## Overview of change in volume per atom, distance to the site's neighbours and maximum gap near the Fermi level for point defects in crystals that contain sulfur

For 10 point defects in crystals that contain sulfur, the table lists change in volume per atom, distance to the site's neighbours and maximum gap near the Fermi level. These are calculated values, obtained with PBEsol in VASP 6.6.1.

| crystal | crystal structure | defect | change in volume (%) | mean distance to neighbours (Å) | max. gap near the Fermi level (eV) |
|---|---|---|---|---|---|
| Mg3Se2S | Imm2 | Cu-doped, cell of 30 atoms | -1.570 | 2.3830 | 2.02 |
| AlAgS2 | I-42d | Te-doped, cell of 32 atoms | 2.339 | 2.6423 | 1.57 |
| Zn2SeS | R3m | 25% P | -0.024 | 2.3016 | 1.32 |
| SnS2 | I-42d | Bi-doped, cell of 30 atoms | 1.118 | 2.6026 | 1.11 |
| Al2CdSO3 | R-3m | In-doped, cell of 28 atoms | 0.737 | 2.2300 | 1.05 |
| NaS | P-62m | 5.56% Cl | 0.824 | 2.8078 | 0.99 |
| BeS2 | Cccm | 12.5% Lu, +4.5% biaxial strain in the (001) plane | 3.554 | 2.5406 | 0.57 |
| ZnS | P6_3mc | 25% In | 10.312 | 2.6455 | 0.55 |
| InS | Pnnm | 6.25% Cd | -2.809 | 2.6417 | 0.46 |
| CoSbS | P2_13 | N-doped, cell of 24 atoms | -2.426 | 2.1726 | 0.37 |

I can't see any clear relation between maximum gap near the Fermi level and change in volume per atom in this table. The maximum gap near the Fermi level is largest for Cu-doped Mg3Se2S, at 2.02 eV, and smallest for N-doped CoSbS, at 0.37 eV.